This table covers band gaps for 16 crystals that contain oxygen. The numbers come from calculations. They were run in GPAW 26.7.0 with PBEsol. The geometries were not relaxed in this step. They had been relaxed with PBE before. The mean atomic mass comes straight from the chemical formula. It is not part of the calculations.

<table>
<tr><th>crystal</th><th>band gap (eV)</th><th>mean atomic mass (u)</th></tr>
<tr><td>Sr2ZrTiO6 (P4/mmm)</td><td>1.778</td><td>41.0</td></tr>
<tr><td>FeRuSb2O6 (C2/m)</td><td>0.000</td><td>49.6</td></tr>
<tr><td>AlInO3 (cubic perovskite)</td><td>0.000</td><td>38.0</td></tr>
<tr><td>LiNiPO4 (R-3)</td><td>1.457</td><td>22.9</td></tr>
<tr><td>LiPO2 (R-3m)</td><td>0.573</td><td>17.5</td></tr>
<tr><td>Li2CO3 (P6_3/m)</td><td>4.924</td><td>12.3</td></tr>
<tr><td>Li4CS6O (P31m)</td><td>0.000</td><td>20.7</td></tr>
<tr><td>SrRuO3 (Cmcm)</td><td>0.000</td><td>47.3</td></tr>
<tr><td>Zn2CdHgO4 (P3m1)</td><td>0.000</td><td>63.5</td></tr>
<tr><td>LiCuO (I4/mmm)</td><td>1.422</td><td>28.8</td></tr>
<tr><td>GaInBi2O6 (P-6m2)</td><td>1.248</td><td>69.8</td></tr>
<tr><td>ScTaO4 (Cmc2_1)</td><td>3.365</td><td>48.3</td></tr>
<tr><td>Sr2NiReO6 (Fm-3m)</td><td>0.000</td><td>51.6</td></tr>
<tr><td>SrSn2PbO6 (P4/mmm)</td><td>0.950</td><td>62.8</td></tr>
<tr><td>Ta3SbO10 (Pm)</td><td>1.069</td><td>58.9</td></tr>
<tr><td>La2AlFeO6 (P4/mmm)</td><td>0.000</td><td>45.7</td></tr>
</table>

The band gap and the mean atomic mass show no clear relation in this table. PBEsol tends to underestimate band gaps. Measured values are usually larger. A calculated result says nothing about synthesis. Some of these crystals have only been predicted.